Using GPAW 26.7.0 with PBE, we obtained the band gap, mean nearest-neighbour distance and electron affinity of 16 films with (110) faces, listed in the table below.

```
crystal       crystal structure    film  band gap (eV)  mean nearest-neighbour distance (Å)  electron affinity (eV)
InAgSe2(110)              I-42d   8.8 Å          1.006                                2.588                     4.6
CdSe(110)           zinc blende   8.7 Å          1.348                                2.622                     4.4
NbBO4(110)             I4_1/amd   8.9 Å          2.656                                1.577                     5.2
Pb2SeS(110)              P4/mmm   6.1 Å          1.434                                2.741                     3.0
NaCl(110)             rock salt  18.1 Å          4.336                                2.792                     1.9
SrC2(110)                I4/mmm  11.6 Å          1.730                                1.766                     2.9
CdS(110)            zinc blende   4.2 Å          2.074                                2.473                     3.9
BeSe(110)           zinc blende  14.6 Å          2.378                                2.215                     3.6
Cs2GeF6(110)              Fm-3m   9.7 Å          5.810                                2.132                     2.2
RbKAu2(110)             Heusler  14.5 Å          0.470                                3.500                     2.9
Li2S(110)          antifluorite   6.0 Å          3.168                                2.416                     2.1
SrTe(110)             rock salt   4.8 Å          2.257                                3.176                     2.4
KCl(110)              CsCl type  10.8 Å          4.215                                3.279                     1.3
RbNaICl(110)               P4mm   9.7 Å          3.852                                2.953                     1.9
GaAlP2(110)               I-42d   9.6 Å          1.076                                2.368                     4.5
GaCuSe2(110)              I-42d   8.0 Å          0.995                                2.394                     4.2
```

Crystals with a larger band gap mostly have a smaller electron affinity. Compare NbBO4(110) and RbKAu2(110): the band gap is 2.656 eV for NbBO4(110) and 0.470 eV for RbKAu2(110), while the electron affinity is 5.2 eV and 2.9 eV. Against the tendency, the electron affinity of NbBO4(110) is larger. The band gap is largest for Cs2GeF6(110) at 5.810 eV and smallest for RbKAu2(110) at 0.470 eV.